The following table gives calculated values of ionisation energy, band gap and electron affinity for 10 single layers that contain oxygen. All calculations used r2SCAN and were run in the unnamed code.

```
crystal    ionisation energy (eV)  band gap (eV)  electron affinity (eV)
AlClO                        8.24           6.85                    1.38
PbSeO3                       6.17           4.32                    1.86
ZnSn2O3                      5.26           2.43                    2.83
La2Se2O                      4.86           0.60                    4.26
CrIO                         5.30           0.90                    4.40
InClO                        8.08           3.37                    4.72
BiBrO                        7.60           2.85                    4.75
BiSbBr2O2                    7.00           2.14                    4.86
Ta2NiO5                      5.98           0.61                    5.38
VClO                         5.80           0.24                    5.56
```

The highest ionisation energy in the table belongs to AlClO, with 8.24 eV. The lowest belongs to La2Se2O, with 4.86 eV. The ionisation energy and the band gap tend to rise together: where the ionisation energy is higher, the band gap is usually larger too. Compare Ta2NiO5 and ZnSn2O3: the ionisation energy is 5.98 eV for Ta2NiO5 and 5.26 eV for ZnSn2O3, so Ta2NiO5 has the higher ionisation energy. Its band gap, however, is smaller: 0.61 eV against 2.43 eV. A further exception is BiBrO. Its ionisation energy is higher than that of PbSeO3 (7.60 eV against 6.17 eV), yet its band gap is smaller (2.85 eV against 4.32 eV). For the 3 entries that contain chlorine, the ionisation energy averages 7.37 eV. For all other entries it averages 6.02 eV.